**Calculated density, volume per atom and band gap for crystals of the NiAs type that contain oxygen**

Computed values of the density, volume per atom and band gap are given for 7 crystals of the NiAs type that contain oxygen. We used PBE within the unnamed code.

```
crystal  density (g/cm³)  volume per atom (Å³)  band gap (eV)
IrO                 14.4                  12.0            0.0
PbO                 10.3                  18.0            0.2
SnO                  6.7                  16.8            0.0
NiO                  6.6                   9.4            0.0
BaO                  6.1                  20.9            2.6
MnO                  5.4                  10.9            0.9
CaO                  3.3                  14.2            3.8
```

In most cases, the crystals with a higher density have a smaller band gap. Compare PbO with NiO. The density is higher for PbO (10.3 g/cm³ against 6.6 g/cm³). The band gap is larger for PbO (0.2 eV against 0.0 eV).